## Computed change in volume per atom, distance to the site's neighbours and substitution energy of selected vanadium-doped crystals

The change in volume per atom, distance to the site's neighbours and substitution energy of 11 vanadium-doped crystals are given in the table below. None of these values is measured: each was calculated with PET-OMat-S in UPET 0.3.1.

```json
[
  {"crystal": "Si2GeN4", "crystal structure": "P2_1/m", "defect": "V-doped, cell of 28 atoms", "change in volume (%)": 2.1, "mean distance to neighbours (Å)": 1.855, "substitution energy (eV)": 1.7},
  {"crystal": "Fe", "crystal structure": "bcc", "defect": "V-doped, cell of 32 atoms", "change in volume (%)": 0.6, "mean distance to neighbours (Å)": 2.465, "substitution energy (eV)": -0.6},
  {"crystal": "ZrTi2N3", "crystal structure": "I4/mmm", "defect": "V-doped, cell of 30 atoms", "change in volume (%)": -0.4, "mean distance to neighbours (Å)": 2.191, "substitution energy (eV)": 1.6},
  {"crystal": "Ti2MoSi6", "crystal structure": "C222", "defect": "V-doped, cell of 36 atoms", "change in volume (%)": -0.4, "mean distance to neighbours (Å)": 2.633, "substitution energy (eV)": 0.1},
  {"crystal": "TiMoCN", "crystal structure": "P3m1", "defect": "V-doped, cell of 36 atoms", "change in volume (%)": -0.5, "mean distance to neighbours (Å)": 2.158, "substitution energy (eV)": -0.7},
  {"crystal": "Au", "crystal structure": "fcc", "defect": "V-doped, cell of 27 atoms", "change in volume (%)": -0.5, "mean distance to neighbours (Å)": 2.894, "substitution energy (eV)": 0.1},
  {"crystal": "HfTi3C2N2", "crystal structure": "Pm", "defect": "V-doped, cell of 32 atoms", "change in volume (%)": -0.6, "mean distance to neighbours (Å)": 2.144, "substitution energy (eV)": 1.2},
  {"crystal": "TiNiSi2", "crystal structure": "P4/mmm", "defect": "V-doped, cell of 32 atoms", "change in volume (%)": -0.8, "mean distance to neighbours (Å)": 2.594, "substitution energy (eV)": 0.7},
  {"crystal": "HfTiC", "crystal structure": "Cmmm", "defect": "V-doped, cell of 24 atoms", "change in volume (%)": -1.1, "mean distance to neighbours (Å)": 2.090, "substitution energy (eV)": 0.2},
  {"crystal": "ZrTaC2", "crystal structure": "P-3m1", "defect": "V-doped, cell of 36 atoms", "change in volume (%)": -1.8, "mean distance to neighbours (Å)": 2.232, "substitution energy (eV)": 1.5},
  {"crystal": "ZrP2", "crystal structure": "Pnma", "defect": "V-doped, cell of 24 atoms", "change in volume (%)": -2.7, "mean distance to neighbours (Å)": 2.614, "substitution energy (eV)": 2.1}
]
```

Of the crystals in the table, V-doped Au has the largest distance to the site's neighbours (2.894 Å) and V-doped Si2GeN4 has the smallest distance to the site's neighbours (1.855 Å). I could not find a clear connection between the distance to the site's neighbours and the substitution energy in these results. The defects are neutral, and their energies are given for atoms exchanged with the pure elements.